## Poisson's ratio and minimum direct gap for a set of crystals that contain potassium

The table lists the Poisson's ratio and minimum direct gap of 9 crystals that contain potassium. All values were calculated with PBE in SIESTA.

| crystal | Poisson's ratio | minimum direct gap (eV) |
|---|---|---|
| K4SnTe4 (P-43m) | 0.316 | 0.709 |
| K2LiSb (Cmcm) | 0.257 | 0.929 |
| K2MgO2 (Immm) | 0.337 | 1.130 |
| KNbSO2 (P4mm) | 0.308 | 1.627 |
| KNbO3 (cubic perovskite) | 0.230 | 2.092 |
| K2O (antifluorite) | 0.303 | 2.381 |
| KSbO3 (R-3) | 0.291 | 2.431 |
| KTaO3 (cubic perovskite) | 0.229 | 2.737 |
| KH (rock salt) | 0.199 | 3.392 |

As a tendency, the minimum direct gap is smaller in crystals whose Poisson's ratio is higher. This does not hold for every pair. The tendency fails for KNbSO2 and K2LiSb. Of the two, KNbSO2 has the higher Poisson's ratio, with 0.308 against 0.257. But the minimum direct gap of KNbSO2 is larger: 1.627 eV against 0.929 eV.